The electron affinity and band gap of 10 single layers were calculated with SIESTA 5.4.2 at the vdW-DF-C09 level and are collected in the table. All structures were relaxed with PBE+D3(BJ) before these calculations.

| crystal | electron affinity (eV) | band gap (eV) |
|---|---|---|
| MgZnI4 | 4.1 | 2.17 |
| CdGeI4 | 3.9 | 1.97 |
| WMoS4 | 4.1 | 1.83 |
| Mo2SeS3 | 4.2 | 1.72 |
| Al2Cu2Bi2S3Cl8 | 4.9 | 1.44 |
| Bi2Te3 | 4.3 | 1.13 |
| Zr2Hf3S10 | 5.3 | 1.04 |
| MnBi2Te4 | 4.1 | 0.70 |
| HfSnSe4 | 5.3 | 0.62 |
| NiPtO4 | 6.9 | 0.60 |

- On the whole, the band gap is smaller where the electron affinity is larger.
- One exception is Al2Cu2Bi2S3Cl8, whose electron affinity of 4.9 eV is larger than the 4.1 eV of MnBi2Te4, whilst its band gap, 1.44 eV, is larger than 0.70 eV.
- The largest electron affinity belongs to NiPtO4 (6.9 eV), the smallest electron affinity to CdGeI4 (3.9 eV).